For 8 crystals of space group C2/m we collect here the volume per atom and density, obtained from calculations with PET-MAD-S 1.6 in UPET. The mean atomic mass column needs no calculation, since it is fixed by the formula of each crystal.

| crystal | mean atomic mass (u) | volume per atom (Å³) | density (g/cm³) |
|---|---|---|---|
| Ti3NbO8 | 30.37 | 10.78 | 4.68 |
| CoNiSi4 | 38.33 | 12.65 | 5.03 |
| Hf4CdPt | 170.24 | 20.30 | 13.93 |
| ZrTa4C5 | 87.51 | 11.47 | 12.67 |
| ZnAg | 86.62 | 15.59 | 9.23 |
| GeSnTe2 | 111.63 | 29.80 | 6.22 |
| Ni2Cu3 | 61.60 | 10.94 | 9.35 |
| NaCu3S2 | 46.29 | 16.40 | 4.69 |

Of the crystals in the table, GeSnTe2 has the largest volume per atom, at 29.80 Å³, and Ti3NbO8 the smallest, at 10.78 Å³. The mean atomic mass and the volume per atom broadly go together: where the mean atomic mass is higher, the volume per atom is usually larger as well.

Compare ZrTa4C5 with NaCu3S2. Although ZrTa4C5 has the higher mean atomic mass (87.51 u versus 46.29 u), its volume per atom of 11.47 Å³ is smaller than that of NaCu3S2, which is 16.40 Å³. Another case is Ni2Cu3 compared with CoNiSi4. Although Ni2Cu3 has a higher mean atomic mass (61.60 u versus 38.33 u), its volume per atom (10.94 Å³) is smaller than that of CoNiSi4 (12.65 Å³).